For 11 crystals that contain chlorine, the table gives the effective electron mass, density, band gap and mean nearest-neighbour distance as calculated with LAK in VASP 6.6.1.

| crystal | electron mass (mₑ) | density (g/cm³) | band gap (eV) | mean nearest-neighbour distance (Å) |
|---|---|---|---|---|
| SnPbBiSbCl2O4 (Cm) | 0.4 | 6.6 | 2.305 | 2.4193 |
| SnPbBiSbCl2O4 (Amm2) | 0.5 | 6.6 | 2.663 | 2.3994 |
| CsCdBrCl2 (P4/mmm) | 0.3 | 4.2 | 2.344 | 2.9045 |
| Cs2AgAsCl6 (Fm-3m) | 0.4 | 3.8 | 1.745 | 2.7875 |
| Cs2SnCl6 (Fm-3m) | 0.5 | 3.6 | 3.324 | 2.7321 |
| CsSrBr2Cl (Pm) | 0.4 | 3.4 | 4.948 | 3.0904 |
| CsCl (rock salt) | 0.4 | 3.3 | 5.269 | 3.4817 |
| K4I3Cl (Pm-3m) | 0.4 | 2.9 | 4.616 | 3.4539 |
| K2PdCl4 (P4/mmm) | 1.0 | 2.7 | 1.554 | 2.5984 |
| K2GeSnCl6 (Pm) | 2.2 | 2.7 | 3.412 | 2.5909 |
| Li5PS4Cl2 (Amm2) | 1.2 | 2.0 | 3.446 | 2.2220 |

A larger mean nearest-neighbour distance mostly goes with a smaller effective electron mass. The tendency does not hold for Cs2SnCl6 and SnPbBiSbCl2O4 (Cm): the mean nearest-neighbour distance of Cs2SnCl6 is larger (2.7321 Å against 2.4193 Å), but its effective electron mass, 0.5 mₑ, is larger than that of SnPbBiSbCl2O4 (Cm), 0.4 mₑ. Of the crystals listed, CsCl has the largest mean nearest-neighbour distance, at 3.4817 Å, and Li5PS4Cl2 the smallest mean nearest-neighbour distance, at 2.2220 Å.